Table: distance to the site's neighbours, maximum gap near the Fermi level and change in volume per atom of magnesium-doped crystals

The 14 magnesium-doped crystals in the following table were each treated with PBEsol in GPAW 26.7.0, and the table shows the calculated distance to the site's neighbours, maximum gap near the Fermi level and change in volume per atom.

| crystal | crystal structure | defect | mean distance to neighbours (Å) | max. gap near the Fermi level (eV) | change in volume (%) |
|---|---|---|---|---|---|
| AlP | zinc blende | Mg-doped, cell of 32 atoms | 2.49 | 1.446 | 1.0 |
| Al2GaAs3 | P3m1 | Mg-doped, cell of 24 atoms | 2.56 | 1.100 | 1.1 |
| Al3Ga2SbAs4 | R3m | Mg-doped, cell of 30 atoms | 2.61 | 0.330 | 0.8 |
| Al6As5P | Pm | Mg-doped, cell of 24 atoms | 2.54 | 1.188 | 1.3 |
| LiGaSe2 | I-42d | Mg-doped, cell of 32 atoms | 2.58 | 1.879 | 2.2 |
| LiH | R-3m | Mg-doped, −2.4% biaxial strain in the (111) plane, cell of 54 atoms | 1.95 | 2.730 | 0.5 |
| Al2AsP | R3m | Mg-doped, cell of 28 atoms | 2.53 | 1.162 | 0.9 |
| GaAlAs2 | P3m1 | Mg-doped, cell of 32 atoms | 2.54 | 0.821 | 0.8 |
| ZnCd2Se3 | P3m1 | Mg-doped, cell of 36 atoms | 2.61 | 0.664 | 0.9 |
| Si5Ge | I-4m2 | Mg-doped, cell of 30 atoms | 2.57 | 0.334 | 1.9 |
| NaLi2H3 | P-3m1 | Mg-doped, cell of 54 atoms | 2.02 | 3.438 | 0.0 |
| NaHF2 | R-3m | Mg-doped, cell of 32 atoms | 2.03 | 6.547 | 0.7 |
| Si11Ge | Pmm2 | Mg-doped, cell of 24 atoms | 2.76 | 0.275 | 1.9 |
| AlCuTe2 | I-42d | Mg-doped, cell of 32 atoms | 2.75 | 1.160 | 0.7 |

Of the crystals in the table, Mg-doped NaHF2 has the largest maximum gap near the Fermi level (6.547 eV) and Mg-doped Si11Ge the smallest maximum gap near the Fermi level (0.275 eV). If the crystals are compared in pairs, the one with the larger distance to the site's neighbours usually has the smaller maximum gap near the Fermi level. The trend does not hold everywhere. Compare Mg-doped AlCuTe2 and Mg-doped Si5Ge, with a distance to the site's neighbours of 2.75 Å and 2.57 Å respectively. Although Mg-doped AlCuTe2 has the larger distance to the site's neighbours, its maximum gap near the Fermi level of 1.160 eV is larger than the 0.334 eV found for Mg-doped Si5Ge. Another pair that breaks the pattern is Mg-doped LiGaSe2 and Mg-doped GaAlAs2. Although Mg-doped LiGaSe2 has the larger distance to the site's neighbours, at 2.58 Å compared with 2.54 Å, its maximum gap near the Fermi level of 1.879 eV is larger than that of Mg-doped GaAlAs2, which is 0.821 eV. With a distance to the site's neighbours of 2.02 Å, Mg-doped NaLi2H3 is very close to Mg-doped NaHF2 (2.03 Å), but the maximum gap near the Fermi level differs markedly between the two (3.438 eV against 6.547 eV). Averaged over the 3 crystals that contain hydrogen, the maximum gap near the Fermi level is 4.238 eV. The remaining crystals average 0.942 eV.